Crystals of space group R-3m: densities

Calculations with PBEsol, run in VASP, provide the densities of the 17 crystals of space group R-3m listed below. The mean atomic mass is obtained from the formula, not from the computational results.

| crystal | mean atomic mass (u) | density (g/cm³) |
|---|---|---|
| Lu2BiSb | 170.2 | 10.145 |
| Sb10Te3 | 123.1 | 6.712 |
| YbPbS2 | 111.1 | 7.798 |
| SrAg4Sb2 | 108.9 | 8.046 |
| W2SiC | 101.9 | 13.384 |
| Hf5Si4N | 101.9 | 9.988 |
| Al4GaTl3 | 98.8 | 7.609 |
| Cd2SeO | 79.9 | 7.627 |
| CeTiS2 | 63.0 | 5.821 |
| LaZnPO | 62.8 | 5.817 |
| Sc4ZnGa2Ru | 60.7 | 5.782 |
| AlGaAg2O4 | 47.1 | 6.831 |
| Al4NiRu | 44.6 | 4.715 |
| ScNbO2 | 42.5 | 6.605 |
| Li3PdRu3O8 | 37.2 | 6.215 |
| Ti2MnNi3O8 | 32.5 | 5.224 |
| NaCoO2 | 28.5 | 5.100 |

The density ranges from 4.715 g/cm³ for Al4NiRu to 13.384 g/cm³ for W2SiC. As a rule, those crystals whose density is higher also have a mean atomic mass that is higher. Not every pair follows the trend. W2SiC, whose density is higher than that of Sb10Te3 (13.384 g/cm³ versus 6.712 g/cm³), has a mean atomic mass of 101.9 u, which is lower than the 123.1 u found for Sb10Te3. The difference in density between Sb10Te3 and W2SiC is explained by the space the atoms occupy. The volume per atom of Sb10Te3 is 30.5 Å³ against 12.6 Å³, which more than offsets its heavier atoms. The same irregularity appears in the comparison of AlGaAg2O4 with CeTiS2, where AlGaAg2O4 combines the higher density (6.831 g/cm³, against 5.821 g/cm³) with a mean atomic mass that is lower (47.1 u, against 63.0 u). In spite of heavier atoms, CeTiS2 falls below AlGaAg2O4 in density, since the volume per atom of CeTiS2, 18.0 Å³, is greater than that of AlGaAg2O4, 11.4 Å³. Sb10Te3 and AlGaAg2O4 have nearly the same density, 6.712 g/cm³ and 6.831 g/cm³, yet their mean atomic masses differ clearly, at 123.1 u and 47.1 u.